# Films with (0001) faces: calculated band gap and electron affinity

The table below lists the band gap and electron affinity of 11 films with (0001) faces. I calculated all values with HSEsol in VASP 6.6.1. The geometries were fixed in advance by a relaxation with PBE, and these calculations used them as they were.

<table>
<tr><th>crystal</th><th>crystal structure</th><th>film</th><th>band gap (eV)</th><th>electron affinity (eV)</th></tr>
<tr><td>SiO2(0001)</td><td>P3_121</td><td>5.5 Å</td><td>5.139</td><td>4.4</td></tr>
<tr><td>Ge4H(0001)</td><td>–</td><td>13 Å, H-capped, H at the surface</td><td>0.549</td><td>4.1</td></tr>
<tr><td>Cu3AgO2(0001)</td><td>–</td><td>12 Å, O at the surface</td><td>2.019</td><td>4.3</td></tr>
<tr><td>Cu6Ag2SeO3(0001)</td><td>–</td><td>12 Å, Se at the surface</td><td>2.140</td><td>3.9</td></tr>
<tr><td>GeO2(0001)</td><td>P3_121</td><td>5.8 Å</td><td>3.428</td><td>6.0</td></tr>
<tr><td>TlMo3Te3(0001)</td><td>P6_3/m</td><td>9.2 Å</td><td>0.476</td><td>4.4</td></tr>
<tr><td>Rh2S3(0001)</td><td>R-3c</td><td>7.9 Å</td><td>0.775</td><td>4.9</td></tr>
<tr><td>Ge(0001)</td><td>P6_3/mmc</td><td>13.4 Å, H-capped</td><td>0.726</td><td>4.0</td></tr>
<tr><td>Al2O3(0001)</td><td>R-3c</td><td>6.6 Å</td><td>6.560</td><td>1.7</td></tr>
<tr><td>Cu6Ag2SO3(0001)</td><td>–</td><td>12 Å, S at the surface</td><td>2.143</td><td>4.1</td></tr>
<tr><td>Si3N4(0001)</td><td>P6_3/m</td><td>7.3 Å</td><td>3.148</td><td>3.5</td></tr>
</table>

The electron affinity and the band gap do not appear to be related in any clear way here.